We calculated work function, surface energy and net spin moment per atom for 11 films with (001) faces with LDA. VASP 6.6.1 was used for all runs. The results are listed below.

```
crystal       crystal structure    film  work function (eV)  surface energy (J/m²)  net moment per atom (μB)
NiWO4(001)                 P2/c   9.7 Å                 6.2                  1.627                      0.32
MnMoO4(001)                P2/c   9.5 Å                 5.3                  1.445                      0.50
FeB(001)                   Pnma   5.9 Å                 5.2                  3.638                      0.76
MnZnTe2(001)               Pnnm   6.3 Å                 4.8                  0.571                      0.79
MnSe(001)             rock salt   5.1 Å                 4.7                  0.432                      2.00
MnSi(001)                 P2_13   6.7 Å                 4.6                  2.774                      0.76
Co3Cu2(001)                Immm  18.2 Å                 4.6                  3.291                      0.90
MnGe(001)                 P2_13   9.2 Å                 4.5                  1.931                      0.77
Fe(001)                     bcc  13.8 Å                 4.4                  3.435                      2.02
GdSb(001)             rock salt  15.3 Å                 4.3                  0.711                      3.49
GdN(001)              rock salt   4.9 Å                 2.6                  1.033                      3.50
```

For GdN(001) the net spin moment per atom is 3.50 μB, the largest value here. For NiWO4(001) it is 0.32 μB, the smallest value. In most cases, the crystal with the larger net spin moment per atom has the smaller work function.

MnSe(001) and MnGe(001) go against this tendency. MnSe(001) has the larger net spin moment per atom of the two (2.00 μB against 0.77 μB). Yet its work function is larger: 4.7 eV against 4.5 eV. GdSb(001) and GdN(001) have nearly the same net spin moment per atom, 3.49 μB and 3.50 μB. Their work functions differ clearly: 4.3 eV against 2.6 eV.